Results for crystals with the cubic perovskite structure that contain oxygen: shear modulus, elastic constant C12 and lattice parameter a

Using SevenNet at the SevenNet-0 level, we calculated the shear modulus, elastic constant C12 and lattice parameter a of 9 crystals with the cubic perovskite structure that contain oxygen. The values are listed below. The mean atomic mass needs no calculation, since it follows from the formula alone.

```
crystal	shear modulus (GPa)	mean atomic mass (u)	C12 (GPa)	a (Å)
SrGeO3	108.60	41.65	102.76	3.86
RuPbO3	19.33	71.25	165.97	4.00
LuCuO3	84.23	57.30	109.31	3.74
InFeO3	38.36	43.73	106.71	3.85
BaRuO3	53.20	57.28	115.23	4.07
SrZrO3	86.14	45.37	80.34	4.20
TiGeO3	89.03	33.70	130.67	3.88
SrSnO3	78.90	50.87	76.35	4.11
SrTiO3	98.94	36.70	99.18	3.94
```

The highest shear modulus here is that of SrGeO3, 108.60 GPa, and the lowest is found for RuPbO3, 19.33 GPa. The mean atomic mass and the shear modulus broadly move in opposite directions. A crystal with a higher mean atomic mass will usually have a lower shear modulus, though not always. LuCuO3 and InFeO3 go against this tendency. The mean atomic mass is higher for LuCuO3 (57.30 u) than for InFeO3 (43.73 u), whereas the shear modulus of LuCuO3, 84.23 GPa, is higher than that of InFeO3, 38.36 GPa.